VASP calculations at the mBJ level provide the effective hole mass and band gap listed here for 17 crystals that contain sodium. The crystal structures had been relaxed with PBEsol before these calculations. The mean atomic mass is not a calculated result but follows from the formula.

<table>
<tr><th>crystal</th><th>structure</th><th>mean atomic mass (u)</th><th>hole mass (mₑ)</th><th>band gap (eV)</th></tr>
<tr><td>K3Na3Au6As4</td><td>Cm</td><td>104</td><td>0.304</td><td>0.94</td></tr>
<tr><td>Na2CdSe2</td><td>Ibam</td><td>63</td><td>0.838</td><td>2.90</td></tr>
<tr><td>NaReO4</td><td>I4_1/amd</td><td>46</td><td>4.029</td><td>4.92</td></tr>
<tr><td>NaTi2BiO6</td><td>R3</td><td>42</td><td>2.715</td><td>3.31</td></tr>
<tr><td>Na2Zn2SeC</td><td>P4mm</td><td>45</td><td>1.154</td><td>1.63</td></tr>
<tr><td>NaLiBi2Se4</td><td>P4mm</td><td>95</td><td>0.119</td><td>0.52</td></tr>
<tr><td>Na2PtS2</td><td>Immm</td><td>61</td><td>1.512</td><td>1.65</td></tr>
<tr><td>NaSbTeSe</td><td>P3m1</td><td>88</td><td>0.128</td><td>0.59</td></tr>
<tr><td>Na2CuAuO4</td><td>Amm2</td><td>46</td><td>2.667</td><td>1.58</td></tr>
<tr><td>Na3Li3Sb2</td><td>P-6m2</td><td>42</td><td>0.543</td><td>1.95</td></tr>
<tr><td>Na2WSnO6</td><td>R-3</td><td>44</td><td>3.175</td><td>3.73</td></tr>
<tr><td>Na2LiSb</td><td>P6_3mc</td><td>44</td><td>0.551</td><td>1.85</td></tr>
<tr><td>NaSn2BiO6</td><td>R3</td><td>57</td><td>2.045</td><td>2.90</td></tr>
<tr><td>NaTi2BiO6</td><td>P4mm</td><td>42</td><td>0.644</td><td>3.16</td></tr>
<tr><td>NaLiTa2O6</td><td>R3</td><td>49</td><td>3.443</td><td>4.75</td></tr>
<tr><td>NaCoO2</td><td>R-3m</td><td>28</td><td>4.029</td><td>3.98</td></tr>
<tr><td>NaLi5Sb2</td><td>P3m1</td><td>38</td><td>0.543</td><td>1.27</td></tr>
</table>

Of the crystals in the table, 8 contain oxygen. Their mean effective hole mass is 2.843 mₑ, while the remaining ones average 0.632 mₑ. In most cases, the crystals whose band gap is larger also have a larger effective hole mass. Compared with Na2CuAuO4, NaTi2BiO6 (P4mm) has the larger band gap (3.16 eV against 1.58 eV), yet its effective hole mass, at 0.644 mₑ against 2.667 mₑ, is smaller.